## The maximum atomic spin moments of crystals that contain manganese

Using VASP at the r2SCAN level, the maximum atomic spin moments were worked out for 12 crystals that contain manganese, as the table shows. The atomic positions and cells came from an earlier relaxation with PBE+U. No calculation was needed for the mean atomic mass, which followed from each formula.

\begin{tabular}{lrrr}
\hline
crystal & structure & max. spin moment of an atom (μB) & mean atomic mass (u) \\
\hline
LaMnBO5 & P3\_1 & 2.8 & 35.58 \\
Cs5RbMn2O5 & Cm & 4.2 & 72.30 \\
Rb3MnF5 & P4/mbm & 4.5 & 45.15 \\
MnTlW2O8 & P2/c & 4.4 & 62.92 \\
Mn3Cu2TeO8 & R-3m & 4.2 & 39.11 \\
MnAg4SeO6 & C2/c & 3.7 & 55.12 \\
MnAl2O4 & spinel & 4.5 & 24.70 \\
Mn3AgF10 & Fddd & 3.9 & 33.05 \\
SrMnGe3O9 & P-6c2 & 2.9 & 36.03 \\
CsMnPO4 & Pnma & 4.5 & 40.40 \\
Li2MnP2O7 & C2/c & 4.5 & 20.23 \\
MnFeSb2O6 & C2/c & 4.1 & 45.03 \\
\hline
\end{tabular}

There was no obvious pattern connecting the maximum atomic spin moment to the mean atomic mass in this set.